Calculated values of Fermi velocity and density of states near the Fermi level for 13 crystals of two elements are collected in the table. The calculations used LAK in VASP 6.6.1. All structures come from an earlier relaxation with LDA, a different method. Unlike the other columns, the mean atomic mass comes from the formula, not from the calculations.

| crystal | structure | mean Fermi velocity (×10⁵ m/s) | DOS within 0.2 eV of the Fermi level (states/eV per atom) | mean atomic mass (u) |
|---|---|---|---|---|
| MnIr | P4/mmm | 5.389 | 0.706 | 123.58 |
| VSi | Cmmm | 4.963 | 0.611 | 39.51 |
| MoAs | I4_1md | 3.967 | 0.595 | 85.44 |
| NiSe | NiAs type | 4.269 | 0.585 | 68.83 |
| WAs | I4_1md | 4.638 | 0.539 | 129.38 |
| ZrSi | Cmmm | 5.636 | 0.386 | 59.65 |
| HfSi | Cmmm | 6.022 | 0.378 | 103.29 |
| GeSn | P2/c | 11.528 | 0.372 | 95.67 |
| Mg2Ni | antifluorite | 8.018 | 0.366 | 35.77 |
| TaSi | Cmmm | 9.034 | 0.360 | 104.52 |
| Au3Sn | P-6m2 | 12.170 | 0.296 | 177.41 |
| ZnAu | R-3m | 11.437 | 0.291 | 131.18 |
| ZnCu | R-3m | 11.966 | 0.257 | 64.46 |

The density of states near the Fermi level is highest for MnIr (0.706 states/eV per atom) and lowest for ZnCu (0.257 states/eV per atom). Crystals with a higher density of states near the Fermi level mostly have a lower Fermi velocity, though not without exceptions.

Against the trend, the Fermi velocity of MnIr (5.389 ×10⁵ m/s) is higher than that of NiSe (4.269 ×10⁵ m/s), even though the density of states near the Fermi level of MnIr is higher, 0.706 states/eV per atom against 0.585 states/eV per atom. Comparing GeSn with TaSi gives a further exception: the density of states near the Fermi level is higher for GeSn (0.372 states/eV per atom) than for TaSi (0.360 states/eV per atom), but the Fermi velocity is higher for GeSn (11.528 ×10⁵ m/s) than for TaSi (9.034 ×10⁵ m/s). GeSn and Mg2Ni have nearly the same density of states near the Fermi level, 0.372 states/eV per atom and 0.366 states/eV per atom, yet clearly different values of Fermi velocity: 11.528 ×10⁵ m/s and 8.018 ×10⁵ m/s.